Here 8 films with (010) faces are set out with their surface energy, minimum direct gap and mean nearest-neighbour distance. None of these figures is measured: each was computed with PBEsol in the unnamed code.

| crystal | crystal structure | film | surface energy (J/m²) | minimum direct gap (eV) | mean nearest-neighbour distance (Å) |
|---|---|---|---|---|---|
| ZrHfO4(010) | Pmmn | 7.2 Å | 1.118 | 3.575 | 2.01 |
| Ga5AsP4(010) | Cm | 3.9 Å | 0.669 | 1.907 | 2.30 |
| YS2(010) | C2/m | 8.5 Å | 0.750 | 1.769 | 2.46 |
| Al3InAs4(010) | Cm | 8.2 Å | 0.636 | 1.637 | 2.45 |
| Cd4Se3S(010) | Cm | 8.5 Å | 0.312 | 1.621 | 2.54 |
| GaAlP2(010) | Pmc2_1 | 13.3 Å | 0.899 | 1.528 | 2.33 |
| RbTlTe(010) | Pnma | 10.2 Å | 0.208 | 1.309 | 3.24 |
| Ag2SnTe2Se(010) | Cmc2_1 | 13.4 Å | 0.170 | 0.320 | 2.64 |

- At one end of the range of minimum direct gaps stands ZrHfO4(010), with 3.575 eV. At the other end is Ag2SnTe2Se(010), with 0.320 eV.
- Crystals with a larger minimum direct gap tend, on the whole, to have a smaller mean nearest-neighbour distance.
- Compare YS2(010) with GaAlP2(010): YS2(010) has the larger minimum direct gap, 1.769 eV as against 1.528 eV, and yet its mean nearest-neighbour distance (2.46 Å) is larger than that of GaAlP2(010) (2.33 Å).